Listed below are 12 gallium-doped crystals that contain oxygen with their change in volume per atom, distance to the site's neighbours and substitution energy. All values were computed with MACE-MPA-0 using MACE.

```json
[
  {"crystal": "ScIn3O6", "crystal structure": "R3", "defect": "Ga-doped, cell of 30 atoms", "change in volume (%)": -2.261, "mean distance to neighbours (Å)": 2.08, "substitution energy (eV)": -0.4},
  {"crystal": "CaSiSnO5", "crystal structure": "C2/c", "defect": "Ga-doped, cell of 32 atoms", "change in volume (%)": 2.089, "mean distance to neighbours (Å)": 1.85, "substitution energy (eV)": 4.3},
  {"crystal": "BeO", "crystal structure": "P4_2/mnm", "defect": "Ga-doped, cell of 32 atoms", "change in volume (%)": 2.903, "mean distance to neighbours (Å)": 1.84, "substitution energy (eV)": 4.3},
  {"crystal": "Al2SiO5", "crystal structure": "Pnnm", "defect": "Ga-doped, cell of 32 atoms", "change in volume (%)": 1.145, "mean distance to neighbours (Å)": 2.02, "substitution energy (eV)": 3.0},
  {"crystal": "MgBe3O4", "crystal structure": "I-42m", "defect": "Ga-doped, cell of 64 atoms", "change in volume (%)": -0.483, "mean distance to neighbours (Å)": 1.86, "substitution energy (eV)": 1.8},
  {"crystal": "SnSiO4", "crystal structure": "Cmmm", "defect": "Ga-doped, +2% biaxial strain in the (001) plane, cell of 24 atoms", "change in volume (%)": -1.856, "mean distance to neighbours (Å)": 2.01, "substitution energy (eV)": -0.2},
  {"crystal": "ZrO2", "crystal structure": "P2_1/c", "defect": "Ga-doped, cell of 24 atoms", "change in volume (%)": -0.067, "mean distance to neighbours (Å)": 2.20, "substitution energy (eV)": 6.6},
  {"crystal": "MgZnO2", "crystal structure": "P3m1", "defect": "Ga-doped, cell of 32 atoms", "change in volume (%)": 0.691, "mean distance to neighbours (Å)": 1.91, "substitution energy (eV)": -0.2},
  {"crystal": "Zn2SiO4", "crystal structure": "I-42d", "defect": "Ga-doped, cell of 28 atoms", "change in volume (%)": 2.282, "mean distance to neighbours (Å)": 1.86, "substitution energy (eV)": 4.1},
  {"crystal": "LiNbO3", "crystal structure": "R3c", "defect": "Ga-doped, cell of 40 atoms", "change in volume (%)": -0.271, "mean distance to neighbours (Å)": 2.01, "substitution energy (eV)": 7.1},
  {"crystal": "MgHfSi2O7", "crystal structure": "C2", "defect": "Ga-doped, cell of 33 atoms", "change in volume (%)": 1.579, "mean distance to neighbours (Å)": 1.86, "substitution energy (eV)": 3.9},
  {"crystal": "Al2O3", "crystal structure": "C2/m", "defect": "Ga-doped, cell of 30 atoms", "change in volume (%)": 0.840, "mean distance to neighbours (Å)": 1.85, "substitution energy (eV)": 2.9}
]
```

The table shows a broad inverse relation between distance to the site's neighbours and change in volume per atom: a larger distance to the site's neighbours usually accompanies a smaller change in volume per atom. Counter to this, Ga-doped Al2SiO5 combines a larger distance to the site's neighbours than Ga-doped MgBe3O4 (2.02 Å against 1.86 Å) with a larger change in volume per atom (1.145 % against -0.483 %). Of the crystals listed, Ga-doped BeO has the largest change in volume per atom (2.903 %) and Ga-doped ScIn3O6 the smallest (-2.261 %).

Energies are for neutral defects. Atoms removed or added are exchanged with the pure elements.